Titanium-doped crystals: calculated maximum gap near the Fermi level and maximum atomic spin moment

This table collects calculated maximum gap near the Fermi level and maximum atomic spin moment for 6 titanium-doped crystals, obtained with PBEsol in SIESTA.

| crystal | crystal structure | defect | max. gap near the Fermi level (eV) | max. spin moment of an atom (μB) |
|---|---|---|---|---|
| NbSe2Br2 | – | Ti-doped, sheet, cell of 30 atoms | 0.500 | 0.5 |
| CaWO4 | I4_1/a | Ti-doped, cell of 24 atoms | 3.238 | 0.5 |
| AlInS3 | R3c | Ti-doped, cell of 30 atoms | 1.111 | 0.7 |
| BiSb3Te6 | – | Ti-doped, sheet, cell of 20 atoms | 0.618 | 0.8 |
| AlGaIn2Sb4 | P-4m2 | Ti-doped, cell of 32 atoms | 0.241 | 1.0 |
| ZnS | P6_3mc | Ti-doped, cell of 36 atoms | 2.026 | 1.6 |

The values of maximum gap near the Fermi level span from 3.238 eV for Ti-doped CaWO4 down to 0.241 eV for Ti-doped AlGaIn2Sb4. No clear trend links the maximum atomic spin moment to the maximum gap near the Fermi level here.